**Volume per atom, density and formation energy for a set of crystals of space group I4/mmm**

We calculated the volume per atom, density and formation energy of 7 crystals of space group I4/mmm with PBEsol. The calculations used VASP 6.6.1. The table gives the results. The mean atomic mass is not a calculated result. It follows from the formula.

| crystal | volume per atom (Å³) | mean atomic mass (u) | density (g/cm³) | formation energy (eV/atom) |
|---|---|---|---|---|
| K2MgH4 | 15.257 | 15.22 | 1.7 | −0.29 |
| MgAl2O4 | 9.886 | 20.32 | 3.4 | −2.00 |
| Cs2InAgBr2Cl4 | 29.498 | 79.01 | 4.4 | −1.39 |
| Mg4CuSe5 | 19.431 | 55.56 | 4.7 | −0.98 |
| VMo4Si10 | 13.142 | 47.71 | 6.0 | −0.59 |
| SrRu2P2 | 17.785 | 70.34 | 6.6 | −0.96 |
| CaEuBi | 31.855 | 133.67 | 7.0 | −0.80 |

Crystals with a larger volume per atom tend to have a higher mean atomic mass. An exception is K2MgH4. Its volume per atom of 15.257 Å³ is larger than the 9.886 Å³ of MgAl2O4. Its mean atomic mass of 15.22 u is lower than the 20.32 u of MgAl2O4.